Here we look at 9 point defects in crystals that contain tin. Their change in volume per atom and distance to the site's neighbours were calculated with PET-MAD-S 1.6, using UPET 0.3.1, and are given in the table.

| crystal | crystal structure | defect | change in volume (%) | mean distance to neighbours (Å) |
|---|---|---|---|---|
| BaSn5 | P6/mmm | 25% Sr | -1.188 | 3.7109 |
| La6SnPb | P4/mmm | 8.33% Ca | -0.517 | 3.6142 |
| CuAuSn2 | P-3m1 | 16.7% Hg | 1.327 | 2.8781 |
| SnS | rock salt | Au-doped, cell of 32 atoms | -2.365 | 2.8536 |
| Cs2SnI6 | Fm-3m | Ga-doped, cell of 36 atoms | -1.487 | 2.8134 |
| CuSnPF | P4/mmm | 25% Ag | 1.712 | 2.3749 |
| Rh3Sn2S2 | R-3m | 8.33% Fe | -1.156 | 2.1770 |
| Ge3Sn | Pmn2_1 | 8.33% B | -6.782 | 2.1616 |
| SiSnC2 | P-4m2 | 6.25% N | -0.689 | 2.0637 |

BaSn5 with 25% Sr comes out with the largest distance to the site's neighbours in the table, 3.7109 Å, while SiSnC2 with 6.25% N has the smallest, 2.0637 Å. For these crystals, the change in volume per atom does not follow the distance to the site's neighbours in any obvious way.